### Project table of crystals that contain arsenic with density and band gap

This table holds the density and band gap for 6 crystals that contain arsenic. None of it is measured: the numbers were computed with BLYP, using SIESTA. The mean atomic mass column is taken from the formula, not from any of the runs.

\begin{tabular}{lrrrr}
\hline
crystal & structure & density (g/cm³) & band gap (eV) & mean atomic mass (u) \\
\hline
YSc2As3 & P4/mmm & 4.83 & 0.0 & 67.26 \\
CaZrAs2 & R-3m & 4.80 & 0.0 & 70.29 \\
Nb4AsP3 & C2 & 6.45 & 0.0 & 67.43 \\
Al4AsP3 & R3m & 2.53 & 1.7 & 34.47 \\
B6As & R-3m & 3.37 & 2.4 & 19.97 \\
Li3AsO4 & Pmn2\_1 & 2.91 & 3.8 & 19.97 \\
\hline
\end{tabular}

Of all the entries, Nb4AsP3 has the highest density, at 6.45 g/cm³, and Al4AsP3 has the lowest, at 2.53 g/cm³. Crystals with a larger band gap tend to have a lower density, though this is a tendency and not a strict rule. An exception to watch for is B6As. Its band gap of 2.4 eV is above the 1.7 eV of Al4AsP3, and still its density (3.37 g/cm³) is higher than that of Al4AsP3 (2.53 g/cm³).